The table below lists the formation energy, density and mean nearest-neighbour distance of 9 crystals of space group Amm2, all calculated with AM05 in SIESTA.

<table>
<tr><th>crystal</th><th>formation energy (eV/atom)</th><th>density (g/cm³)</th><th>mean nearest-neighbour distance (Å)</th></tr>
<tr><td>TaNbN2</td><td>-1.4112</td><td>11.959</td><td>2.189</td></tr>
<tr><td>TiAlBi2O6</td><td>-2.0805</td><td>8.380</td><td>2.005</td></tr>
<tr><td>ScTiBi2O6</td><td>-2.2135</td><td>7.504</td><td>1.999</td></tr>
<tr><td>CdSnSbCl</td><td>-0.2517</td><td>6.299</td><td>2.936</td></tr>
<tr><td>Cd3PbTe4</td><td>-0.2605</td><td>5.760</td><td>2.875</td></tr>
<tr><td>Cd3PbSe4</td><td>-0.4763</td><td>5.692</td><td>2.694</td></tr>
<tr><td>Cd3PbS4</td><td>-0.4979</td><td>5.063</td><td>2.577</td></tr>
<tr><td>In4AsP3</td><td>-0.2156</td><td>4.882</td><td>2.575</td></tr>
<tr><td>Ga4AsP3</td><td>-0.3810</td><td>4.382</td><td>2.381</td></tr>
</table>

- Of all the crystals in the table, CdSnSbCl has the largest mean nearest-neighbour distance, 2.936 Å, and ScTiBi2O6 the smallest, 1.999 Å.
- A higher formation energy mostly goes together with a larger mean nearest-neighbour distance in this table, although some crystals depart from this.
- The tendency does not hold for In4AsP3 and Cd3PbTe4. Here the crystal with the higher formation energy, In4AsP3 (-0.2156 eV/atom against -0.2605 eV/atom), has the smaller mean nearest-neighbour distance: 2.575 Å against 2.875 Å.
- Along the series Cd3PbS4 2.577 Å, Cd3PbSe4 2.694 Å, Cd3PbTe4 2.875 Å, in which a single element moves down its group, the mean nearest-neighbour distance goes up with every step.

A word of caution is in order: the calculations do not establish that each of these crystals can be made, and some of them exist only on paper.